Data on minimum direct gaps for crystals of space group I4/mmm

Using FLEUR at the PBE level, we calculated the minimum direct gaps of 18 crystals of space group I4/mmm. The table summarizes the results. The structures used here were obtained from an earlier relaxation with PBEsol. Unlike the other columns, the mean atomic mass comes directly from the formula, not from the calculations.

| crystal | minimum direct gap (eV) | mean atomic mass (u) |
|---|---|---|
| Sc4InN5 | 0.2 | 36 |
| Pb3Se2S | 0.2 | 135 |
| Zr4GeO10 | 0.6 | 40 |
| Y2In3N5 | 0.7 | 59 |
| Sc2GaInN4 | 0.8 | 41 |
| Ca2ZnAs2 | 0.9 | 59 |
| Ba3Pb2O7 | 0.9 | 78 |
| Y3InN4 | 0.9 | 55 |
| Ba3Bi2O6 | 1.0 | 84 |
| Ca2ZnN2 | 1.1 | 35 |
| La2TeS2 | 1.2 | 94 |
| Ba2PbO4 | 1.8 | 78 |
| Na2HgO2 | 1.9 | 56 |
| Sr2SnO4 | 3.3 | 51 |
| Sr2ZrO4 | 3.3 | 47 |
| Zr2HfO6 | 3.7 | 51 |
| K3BrCl2 | 4.8 | 45 |
| K2MgH2F2 | 4.9 | 20 |

No consistent trend connects the minimum direct gap with the mean atomic mass here. For the 4 crystals that contain indium, the minimum direct gap averages 0.7 eV, compared with 2.1 eV for the rest.